For 18 crystals of three elements, the Fermi velocity and density of states near the Fermi level were calculated with WC, using SIESTA 5.4.2, and are collected in the table that follows. Before these calculations, the structures were relaxed with a different method, PBEsol. The mean atomic mass in the table is not a result of the calculations. It follows directly from the chemical formula.

```
crystal  structure  mean atomic mass (u)  mean Fermi velocity (×10⁵ m/s)  DOS within 0.2 eV of the Fermi level (states/eV per atom)
Mn2FePt      F-43m                    90                             1.8                                                      1.079
InRu2W     Heusler                   125                             2.1                                                      1.193
CoNi2Pt       Cmmm                    93                             2.5                                                      1.360
AlRu2W     Heusler                   103                             2.6                                                      0.981
Co2RhW      P4/mmm                   101                             2.7                                                      0.761
NbVN2         P3m1                    43                             2.8                                                      0.514
CoNiPd2       Pmm2                    83                             3.0                                                      1.042
FeCo2Ni      I-4m2                    58                             3.2                                                      0.828
WSiC2          R3m                    59                             3.5                                                      0.389
Fe2CoGe      F-43m                    61                             3.7                                                      0.510
GeSn2C         R3m                    81                             4.4                                                      0.182
MnGaNi2     I4/mmm                    61                             4.6                                                      0.437
NbSi2B         R3m                    40                             5.4                                                      0.405
GePb2C         R3m                   125                             5.8                                                      0.242
NiPtSi2       P4mm                    77                             5.8                                                      0.249
InCu2Ag      F-43m                    87                            13.0                                                      0.262
SiGeP2          Cm                    41                            13.1                                                      0.193
InAgAu2      F-43m                   154                            13.3                                                      0.267
```

- The highest Fermi velocity in the table belongs to InAgAu2 (13.3 ×10⁵ m/s), the lowest to Mn2FePt (1.8 ×10⁵ m/s).
- A general tendency may be observed here: the higher the Fermi velocity, the lower, as a rule, the density of states near the Fermi level.
- Consider, as a counterexample, InAgAu2 and GeSn2C. The Fermi velocity is 13.3 ×10⁵ m/s for InAgAu2 and 4.4 ×10⁵ m/s for GeSn2C, whereas the density of states near the Fermi level is 0.267 states/eV per atom and 0.182 states/eV per atom, so the density of states near the Fermi level of InAgAu2 is higher despite its higher Fermi velocity.